Table of volume per atom and Poisson's ratio, crystals of space group Immm

Below are 10 crystals of space group Immm. For each, volume per atom and Poisson's ratio were calculated with MACE-MPA-0, using MACE 0.3.16.

| crystal | volume per atom (Å³) | Poisson's ratio |
|---|---|---|
| Co2Ni2Rh | 11.793 | 0.29 |
| MoB4 | 8.643 | 0.19 |
| Li9Sb2As | 16.596 | 0.18 |
| TaNbCoRu5 | 14.543 | 0.33 |
| Ir3SnO8 | 11.526 | 0.34 |
| Sc3S2N | 15.549 | 0.21 |
| TiTaGe2 | 16.512 | 0.34 |
| Co4Rh | 11.786 | 0.28 |
| TaNb3Al4O16 | 10.679 | 0.28 |
| PdRh2 | 14.517 | 0.30 |

The volume per atom is largest for Li9Sb2As (16.596 Å³) and smallest for MoB4 (8.643 Å³). Sorting by volume per atom gives no clear order in the Poisson's ratio. Li9Sb2As and TiTaGe2 have nearly the same volume per atom, 16.596 Å³ and 16.512 Å³. Their Poisson's ratio differs clearly: 0.18 against 0.34.